**Films that contain oxygen, computed mean nearest-neighbour distance, surface energy and density of states near the Fermi level**

This entry records calculated mean nearest-neighbour distance, surface energy and density of states near the Fermi level for 6 films that contain oxygen. All values were obtained with RPBE as implemented in SIESTA 5.4.2.

\begin{tabular}{lrrrrr}
\hline
crystal & crystal structure & film & mean nearest-neighbour distance (Å) & surface energy (J/m²) & DOS within 0.2 eV of the Fermi level (states/eV per atom) \\
\hline
VO2(001) & P4\_2/mnm & 7.1 Å & 1.84 & 1.110 & 0.44 \\
Ti2O3(0001) & R-3c & 4.6 Å & 1.89 & 0.903 & 0.69 \\
HfWO4(100) & Cmmm & 10.2 Å & 1.99 & 0.806 & 0.48 \\
PtOsO4(010) & Cmmm & 9.7 Å & 1.99 & 0.800 & 0.86 \\
VMnO4(100) & Cmmm & 9.4 Å & 1.86 & 0.546 & 0.22 \\
CuO(101) & P4\_2/mmc & 5.1 Å & 1.89 & 0.536 & 0.76 \\
\hline
\end{tabular}

The highest density of states near the Fermi level in the table belongs to PtOsO4(010), at 0.86 states/eV per atom. The lowest belongs to VMnO4(100), at 0.22 states/eV per atom. A higher density of states near the Fermi level generally goes together with a larger mean nearest-neighbour distance in this table. The tendency does not hold for CuO(101) and HfWO4(100). Although the density of states near the Fermi level of CuO(101) is higher (0.76 states/eV per atom, compared with 0.48 states/eV per atom), its mean nearest-neighbour distance of 1.89 Å is smaller than the 1.99 Å of HfWO4(100).